Below are 10 point defects in crystals that contain sulfur with their gap between filled and empty levels, defect formation energy, outward shift of the neighbours and maximum shift of a host atom, as calculated using VASP 6.6.1 with PBE.

| crystal | crystal structure | defect | gap between filled and empty levels (eV) | defect formation energy (eV) | mean outward shift of neighbours (Å) | max. shift of a host atom (Å) |
|---|---|---|---|---|---|---|
| ZnBeS2 | P3m1 | S-on-Be antisite, −3% biaxial strain in the (0001) plane, cell of 36 atoms | 1.006 | 4.723 | 0.28 | 0.3 |
| Sc4Se3S3 | – | Sc vacancy (site 1 of 2), sheet, cell of 19 atoms | 0.037 | 5.557 | 0.22 | 0.8 |
| KInS2 | R-3m | In-on-K antisite, cell of 28 atoms | 1.534 | 1.705 | -0.01 | 0.0 |
| CaS | I4/mmm | S vacancy, −1.5% biaxial strain in the (001) plane, cell of 31 atoms | 0.248 | 0.413 | -0.02 | 0.0 |
| Ag3SbS3 | R3c | Sb vacancy, cell of 27 atoms | 0.000 | 2.937 | -0.04 | 0.4 |
| Zn2Hg2SeS3 | Pmm2 | S-on-Se antisite, cell of 32 atoms | 0.286 | -0.048 | -0.09 | 0.1 |
| Zn3Se2S | P6_3mc | S-on-Se antisite (site 1 of 2), cell of 36 atoms | 1.292 | -0.195 | -0.09 | 0.1 |
| Cd4Se3S | P-43m | Se vacancy, cell of 31 atoms | 1.044 | 2.681 | -0.15 | 0.7 |
| Mg2TeS | P-4m2 | Te vacancy, cell of 31 atoms | 1.242 | 3.229 | -0.36 | 0.4 |
| MnS | I-4m2 | S vacancy, +2% biaxial strain in the (001) plane, cell of 31 atoms | 1.135 | 2.519 | -0.39 | 0.4 |

As a general tendency, a higher defect formation energy goes with a larger maximum shift of a host atom in this table. Against the tendency, the S-on-Be antisite in ZnBeS2 shows a higher defect formation energy than the Se vacancy in Cd4Se3S (4.723 eV vs. 2.681 eV), while its maximum shift of a host atom is smaller (0.3 Å vs. 0.7 Å). Each defect is neutral, and its energy is given for atoms exchanged with the pure elements.